Listed: substitution energy, change in volume per atom and distance to the site's neighbours of 8 lead-doped crystals. All values were calculated with SevenNet-l3i5 in SevenNet 0.13.0.

| crystal | crystal structure | defect | substitution energy (eV) | change in volume (%) | mean distance to neighbours (Å) |
|---|---|---|---|---|---|
| GaFe | CsCl type | Pb-doped, cell of 32 atoms | 2.6 | 3.292 | 2.67 |
| GaCo | CsCl type | Pb-doped, cell of 32 atoms | 2.4 | 2.500 | 2.62 |
| TiAlNi2 | Heusler | Pb-doped, cell of 32 atoms | 2.0 | 2.105 | 2.71 |
| Y2Sc2InN5 | R3m | Pb-doped, cell of 40 atoms | 1.9 | 1.127 | 2.41 |
| Al4As3P | Pmm2 | Pb-doped, cell of 32 atoms | 1.6 | 2.502 | 2.75 |
| InP | zinc blende | Pb-doped, cell of 54 atoms | 1.0 | 0.650 | 2.69 |
| Al2Ga3Sb5 | R3m | Pb-doped, cell of 30 atoms | 0.6 | 2.420 | 2.96 |
| GaInTe2 | I4/mcm | Pb-doped, cell of 32 atoms | 0.0 | -0.470 | 3.56 |

Where the change in volume per atom is larger, the substitution energy is mostly higher too. Pb-doped Al4As3P and Pb-doped TiAlNi2 run against this. Pb-doped Al4As3P has the larger change in volume per atom (2.502 % against 2.105 %), but its substitution energy, 1.6 eV, is lower than the 2.0 eV of Pb-doped TiAlNi2. Of all entries, the change in volume per atom is largest for Pb-doped GaFe, at 3.292 %, and smallest for Pb-doped GaInTe2, at -0.470 %.